Mean nearest-neighbour distance and formation energy computed for crystals of space group Amm2

Using UPET at the PET-OMat-S level, we obtain the mean nearest-neighbour distance and formation energy for 15 crystals of space group Amm2. The table below summarizes them.

| crystal | mean nearest-neighbour distance (Å) | formation energy (eV/atom) |
|---|---|---|
| Co7Cu3 | 2.473 | 0.09 |
| Mo6BC3 | 2.265 | 0.07 |
| Mg4SiGe3 | 2.757 | 0.00 |
| CuAg11Sn4 | 2.929 | -0.01 |
| Mg6CuSb | 2.866 | -0.03 |
| Fe3Pt2Re3 | 2.571 | -0.08 |
| GaIn3Sb4 | 2.790 | -0.11 |
| Mg5Ag3 | 2.855 | -0.14 |
| HfCoSi4 | 2.464 | -0.27 |
| TiNbAl4 | 2.730 | -0.35 |
| Cd3PbTe4 | 2.911 | -0.38 |
| Ca2CuGe | 2.719 | -0.39 |
| LiBiS2 | 2.603 | -0.62 |
| NaLiTaNbSe6 | 2.486 | -0.70 |
| TiAl3CoNiRh2 | 2.556 | -0.78 |

For the formation energy, Co7Cu3 marks the upper end of the table at 0.09 eV/atom, and TiAl3CoNiRh2 marks the lower end at -0.78 eV/atom. We find no clear connection between the mean nearest-neighbour distance and the formation energy of these crystals. A near match in mean nearest-neighbour distance between Co7Cu3 (2.473 Å) and NaLiTaNbSe6 (2.486 Å) does not carry over to the formation energy, which is 0.09 eV/atom for the one and -0.70 eV/atom for the other.